## Lattice parameter a and formation energy for crystals of space group P-6m2 that contain sulfur

The table below gives calculated lattice parameter a and formation energy for 6 crystals of space group P-6m2 that contain sulfur, obtained with r2SCAN+rVV10 as implemented in VASP. Please note that the mean atomic mass is fixed by the formula alone and is not one of the calculated quantities.

| crystal | a (Å) | mean atomic mass (u) | formation energy (eV/atom) |
|---|---|---|---|
| V2SiS2N2 | 3.00 | 32 | -1.060 |
| Mo3SnS8 | 3.28 | 55 | -0.776 |
| NbW2MoS8 | 3.21 | 68 | -1.059 |
| W3MoS8 | 3.17 | 75 | -0.998 |
| MoTeS | 3.35 | 85 | -0.596 |
| WTeS | 3.34 | 114 | -0.431 |

Of the crystals listed, V2SiS2N2 has the smallest lattice parameter a (3.00 Å) and MoTeS the largest (3.35 Å). Crystals with a larger lattice parameter a generally also have a higher formation energy, although the pattern is not without exceptions. One counter-example is NbW2MoS8, whose lattice parameter a of 3.21 Å is larger than the 3.17 Å of W3MoS8. Even so, its formation energy is lower, at -1.059 eV/atom compared with -0.998 eV/atom.